Calculated formation energy and band gap of crystals that contain hafnium

The following table gives calculated formation energy and band gap for 12 crystals that contain hafnium. The calculations used PBE+D3(BJ) as implemented in GPAW 26.7.0. The mean atomic mass is not a calculated result but follows directly from the chemical formula.

\begin{tabular}{lrrrr}
\hline
crystal & structure & formation energy (eV/atom) & mean atomic mass (u) & band gap (eV) \\
\hline
HfPt2S6 & P-31m & -0.778 & 85 & 0.88 \\
Hf2Br3Cl3 & Cm & -1.630 & 88 & 0.00 \\
Hf5Se2S8 & P-3m1 & -1.627 & 87 & 0.42 \\
HfSn2S6 & P-3m1 & -0.937 & 68 & 1.01 \\
ZrHfF8 & P2 & -3.666 & 42 & 5.83 \\
Hf2Ti2Br3N4Cl & Pm & -1.661 & 65 & 1.13 \\
HfMoTeS3 & P3m1 & -0.936 & 83 & 0.00 \\
Hf3V2Te2Se8 & P3m1 & -0.915 & 102 & 0.00 \\
ZrHfTe3Se & P3m1 & -0.977 & 122 & 0.00 \\
Hf3TiSe5S3 & P3m1 & -1.410 & 90 & 0.00 \\
HfSn3S8 & C2/m & -0.810 & 66 & 0.46 \\
Hf2SnS6 & P-3m1 & -1.319 & 74 & 0.90 \\
\hline
\end{tabular}

A higher mean atomic mass tends to go with a smaller band gap, although not in every case. Hf5Se2S8 has a higher mean atomic mass than HfMoTeS3 (87 u against 83 u), yet its band gap is larger, at 0.42 eV against 0.00 eV. Likewise, Hf2SnS6 and HfSn3S8 do not follow the pattern. With 74 u, Hf2SnS6 has the higher mean atomic mass of the two, compared with 66 u for HfSn3S8, yet the band gap of Hf2SnS6 (0.90 eV) is larger than that of HfSn3S8 (0.46 eV).

Calculations with PBE+D3(BJ) generally yield band gaps smaller than those found in experiment.